Let's look at 17 crystals that contain hafnium. We use VASP 6.6.1 with HSEsol to calculate their minimum direct gaps, and the table sums them up. We don't relax the structures in these runs. That step uses r2SCAN, a different method, and happens first. The formula alone fixes the mean atomic mass, so that column needs no calculation.

```
crystal            structure  mean atomic mass (u)  minimum direct gap (eV)
HfSiO4                 P-6m2                    45                      6.4
Sr2HfTiO6             P4/mmm                    50                      3.6
Hf2TiGeO8                 Cm                    50                      4.7
ZrHf2TiO8               Cmmm                    52                      4.1
HfGeO4                P6_3mc                    53                      6.3
BaSrHfGeO6             F-43m                    57                      6.1
HfZnO3                   R-3                    58                      5.9
HfSnO4                  Pnc2                    60                      4.7
SrHfO3      cubic perovskite                    63                      5.6
HfWO5                     Pm                    63                      1.8
HfTi2Pb3O9              Cmmm                    69                      3.3
HfO2                  rutile                    70                      5.5
Hf2N2O                  C2/c                    80                      3.2
Hf2N2O                P2_1/m                    80                      2.8
HfS2                   Fd-3m                    81                      1.3
HfGaAu          half-Heusler                   148                      1.3
Hf2InPt2Sb             I-42d                   164                      1.2
```

Minimum direct gap and mean atomic mass tend to pull in opposite directions here: a larger minimum direct gap usually comes with a lower mean atomic mass. One exception shows up with SrHfO3 and Sr2HfTiO6: SrHfO3 has the larger minimum direct gap (5.6 eV against 3.6 eV), and still its mean atomic mass is higher, 63 u against 50 u.